# Point defects in crystals that contain antimony: change in volume per atom and distance to the site's neighbours

This table reports calculated change in volume per atom and distance to the site's neighbours for 7 point defects in crystals that contain antimony. The calculations were made with PBE in VASP.

| crystal | crystal structure | defect | change in volume (%) | mean distance to neighbours (Å) |
|---|---|---|---|---|
| Na3Sb | P6_3/mmc | Ca-doped, cell of 24 atoms | 2.1 | 3.467 |
| ScNiSb | half-Heusler | Ir-doped, cell of 24 atoms | 1.8 | 2.702 |
| Ga3Sb2P | P3m1 | Se-doped, cell of 36 atoms | 1.4 | 2.707 |
| In4SbAs2P | R3m | Te-doped, cell of 32 atoms | 1.0 | 2.933 |
| AlGa5Sb6 | P3m1 | Si-doped, cell of 36 atoms | 0.3 | 2.664 |
| AlIn2Sb2As | Imm2 | Zn-doped, −4.5% biaxial strain in the (001) plane, cell of 30 atoms | 0.0 | 2.578 |
| Na2BiSbO6 | R3 | Mg-doped, cell of 40 atoms | −2.4 | 2.318 |

Ca-doped Na3Sb has the largest change in volume per atom in the table, at 2.1 %, while Mg-doped Na2BiSbO6 has the smallest, at −2.4 %. A larger change in volume per atom usually goes together with a larger distance to the site's neighbours in this table. The tendency does not hold for Ir-doped ScNiSb and Te-doped In4SbAs2P. The change in volume per atom is 1.8 % for Ir-doped ScNiSb and 1.0 % for Te-doped In4SbAs2P, so it is larger for Ir-doped ScNiSb, whereas the distance to the site's neighbours of Ir-doped ScNiSb (2.702 Å) is smaller than that of Te-doped In4SbAs2P (2.933 Å).